## Crystals of the NiAs type: lattice parameter a, formation energy and density

Calculations with PBEsol in SIESTA 5.4.2 were carried out for 13 crystals of the NiAs type. The table gives the resulting lattice parameter a, formation energy and density. The mean atomic mass is derived from the formula alone and does not come from the calculations.

| crystal | mean atomic mass (u) | a (Å) | formation energy (eV/atom) | density (g/cm³) |
|---|---|---|---|---|
| GeC | 42.3 | 3.07 | 1.3460 | 6.5 |
| NiS | 45.4 | 3.40 | -0.4349 | 5.9 |
| CoS | 45.5 | 3.29 | -0.5162 | 6.4 |
| MgSe | 51.6 | 3.85 | -1.2953 | 4.1 |
| RhB | 56.9 | 3.36 | -0.4527 | 9.4 |
| CoSe | 69.0 | 3.56 | -0.0637 | 8.1 |
| SiSn | 73.4 | 3.83 | 0.3349 | 5.4 |
| CoTe | 93.3 | 3.87 | 0.0900 | 9.1 |
| WN | 98.9 | 2.83 | -0.6048 | 16.4 |
| ZrTe | 109.4 | 3.71 | -0.9056 | 7.7 |
| LuTe | 151.3 | 4.00 | -1.1688 | 9.5 |
| AuSn | 157.8 | 4.35 | -0.1178 | 11.5 |
| BaPt | 166.2 | 5.04 | -0.7282 | 9.4 |

On the whole, the lattice parameter a is larger where the mean atomic mass is higher, though the tendency is not strict. The tendency does not hold for WN and MgSe. Although the mean atomic mass of WN is higher (98.9 u, compared with 51.6 u), its lattice parameter a of 2.83 Å is smaller than the 3.85 Å of MgSe.